### Calculated Young's modulus and bulk modulus of crystals that contain iodine

This table collects calculated Young's modulus and bulk modulus for 14 crystals that contain iodine, obtained with SevenNet-0+D3(BJ) as implemented in SevenNet 0.13.0. The mean atomic mass is not a result of the calculations but follows directly from the formula.

```
crystal           structure  mean atomic mass (u)  Young's modulus (GPa)  bulk modulus (GPa)
ZrPbI2O2               P4mm                  97.4                  54.99                  42
BaZrI2O2               P4mm                  85.7                  49.29                  35
NaMgHI2                P2/m                  60.4                  33.35                  30
BiSbS2I2             Pmn2_1                 108.1                  23.90                  22
Bi2S2ICl             Pmn2_1                 107.4                  22.06                  22
Sb2SeSI2             Pmn2_1                 101.4                  20.99                  21
Sb2SeSI2             Pmc2_1                 101.4                  21.34                  20
LiAgAu2I8               P-1                 127.0                  13.22                  20
CsSnI2Br               Imma                 117.1                  20.97                  18
CsSnI3     cubic perovskite                 126.5                  19.22                  16
CsSrI3     cubic perovskite                 120.2                  12.87                  14
CsRbPtI6              F-43m                 130.5                  10.92                  13
SbI3Cl2F6               P-1                  57.3                   8.70                   9
SbI3F8                  P-1                  54.5                   8.31                   8
```

In general, a higher bulk modulus goes with a higher Young's modulus in this table, though not in every case. Compared with CsSnI2Br, LiAgAu2I8 has the higher bulk modulus (20 GPa against 18 GPa), but its Young's modulus, 13.22 GPa, is lower than the 20.97 GPa of CsSnI2Br. For Young's modulus, the extremes are ZrPbI2O2 with 54.99 GPa and SbI3F8 with 8.31 GPa.